# Point defects in crystals that contain silicon: change in volume per atom and distance to the site's neighbours

For 17 point defects in crystals that contain silicon, change in volume per atom and distance to the site's neighbours were computed. The method was PBEsol, and the program was VASP 6.6.1. The table shows the results.

```
crystal     crystal structure                                          defect  change in volume (%)  mean distance to neighbours (Å)
Sc5Si3               P6_3/mcm                                          10% Ti                −2.590                            2.743
Zr2TiNiSi4                 Pm                                        12.5% Ga                 1.054                            2.647
HfTiSi2                    Cm                                        12.5% Ge                 0.842                            2.647
CdSiAs2                 I-42d                      Ag-doped, cell of 32 atoms                −0.619                            2.548
Si                    diamond                      Sn-doped, cell of 54 atoms                 1.089                            2.518
Si3Sn                     R3m                      Ge-doped, cell of 28 atoms                 0.423                            2.516
YNi2Si2                I4/mmm                      Sb-doped, cell of 25 atoms                 3.009                            2.510
Be2Si2As3P                 Pm                      Ga-doped, cell of 32 atoms                 0.587                            2.413
YFe2Si2                I4/mmm                      Cu-doped, cell of 25 atoms                 0.341                            2.338
Ni2RuSi6                P-3m1                                          25% Fe                −0.702                            2.311
TiNiSi4                  R-3m                      Co-doped, cell of 24 atoms                −0.278                            2.299
Si2GeN4                  Imma                      Se-doped, cell of 28 atoms                 6.564                            2.299
Si4Ge3Sn5                P3m1                       N-doped, cell of 36 atoms                −3.144                            2.155
Si2PbC3                  P3m1                      Ga-doped, cell of 36 atoms                 0.891                            2.068
Si2GeSnC2                P3m1                                          25% As                −1.456                            2.044
SiO2                   P3_221                                        16.7% Sb                 5.917                            1.989
SiGeO4                   Cmmm  6.25% N, +2% biaxial strain in the (001) plane                 0.539                            1.874
```

- Sc5Si3 with 10% Ti has the largest distance to the site's neighbours in the table, 2.743 Å. The smallest distance to the site's neighbours belongs to SiGeO4 with 6.25% N, with 1.874 Å.
- No clear link between the distance to the site's neighbours and the change in volume per atom appears here.
- The mean distance to the site's neighbours is 2.093 Å for the 4 crystals that contain germanium. It is 2.427 Å for the rest.